The table below lists the mean nearest-neighbour distance, lattice parameter b and lattice parameter c of 9 crystals of space group Pmn2_1 that contain hydrogen, all calculated with r2SCAN in the unnamed plane-wave code.

| crystal | mean nearest-neighbour distance (Å) | b (Å) | c (Å) |
|---|---|---|---|
| BaCaH4 | 2.3996 | 6.429 | 7.26 |
| GaHO2 | 1.3814 | 4.346 | 4.90 |
| YHO2 | 1.4778 | 4.858 | 5.45 |
| InHO2 | 1.4341 | 4.604 | 5.29 |
| MnHO2 | 1.3816 | 4.470 | 5.27 |
| AlHO2 | 1.3583 | 4.225 | 4.71 |
| CaPbH4 | 2.2746 | 5.959 | 7.23 |
| SrCaH4 | 2.3549 | 6.128 | 7.03 |
| LuHO2 | 1.4616 | 4.782 | 5.36 |

In these crystals, a larger mean nearest-neighbour distance generally goes along with a larger lattice parameter c. The trend does not hold for every pair. For SrCaH4 the mean nearest-neighbour distance is 2.3549 Å, larger than the 2.2746 Å of CaPbH4, but the lattice parameter c of SrCaH4 is 7.03 Å, which is smaller than the 7.23 Å found for CaPbH4.

For AlHO2 4.71 Å, GaHO2 4.90 Å, InHO2 5.29 Å, each step down the group of the varying element raises the lattice parameter c. The two ends of the range in lattice parameter c are marked by BaCaH4, with 7.26 Å, and by AlHO2, with 4.71 Å. Taking the 3 crystals that contain calcium as one group, their mean lattice parameter c comes to 7.17 Å, against 5.16 Å for all other crystals in the table.